## Crystals of space group C2/c that contain oxygen: band gap and formation energy

This entry collects 17 crystals of space group C2/c that contain oxygen. For each one I list the band gap and formation energy, calculated in Quantum ESPRESSO at the PBE level.

<table>
<tr><th>crystal</th><th>band gap (eV)</th><th>formation energy (eV/atom)</th></tr>
<tr><td>SiO2</td><td>5.617</td><td>−2.7978</td></tr>
<tr><td>Li2CO3</td><td>5.098</td><td>−1.9400</td></tr>
<tr><td>LiTaO3</td><td>4.276</td><td>−2.6629</td></tr>
<tr><td>YTaO4</td><td>4.061</td><td>−3.2482</td></tr>
<tr><td>Li2ZrO3</td><td>3.909</td><td>−2.7486</td></tr>
<tr><td>Na4B2O5</td><td>3.659</td><td>−2.0833</td></tr>
<tr><td>MgH2SeO5</td><td>3.461</td><td>−1.3140</td></tr>
<tr><td>K2SiO3</td><td>2.761</td><td>−2.1166</td></tr>
<tr><td>SbPO5</td><td>2.624</td><td>−1.7085</td></tr>
<tr><td>Mg2ZnO3</td><td>2.504</td><td>−2.2233</td></tr>
<tr><td>BiSbO4</td><td>2.428</td><td>−1.2701</td></tr>
<tr><td>Na2LiAgO2</td><td>1.648</td><td>−1.0235</td></tr>
<tr><td>Ag2PbO2</td><td>1.351</td><td>−0.5375</td></tr>
<tr><td>CaAg2O2</td><td>1.339</td><td>−1.1837</td></tr>
<tr><td>LiAuO2</td><td>1.200</td><td>−0.8752</td></tr>
<tr><td>NbAg3O4</td><td>1.134</td><td>−1.1599</td></tr>
<tr><td>Li3Ni2SbO6</td><td>0.515</td><td>−1.3455</td></tr>
</table>

I get the lowest formation energy for YTaO4 (−3.2482 eV/atom) and the highest formation energy for Ag2PbO2 (−0.5375 eV/atom). Crystals with a larger band gap mostly have a lower formation energy, though not in every case. I note Na2LiAgO2 as an exception. Against Li3Ni2SbO6, it has the larger band gap (1.648 eV against 0.515 eV), while its formation energy is higher (−1.0235 eV/atom against −1.3455 eV/atom). Taking only the 4 crystals that contain silver, I get a mean formation energy of −0.9761 eV/atom. The others give −2.0257 eV/atom.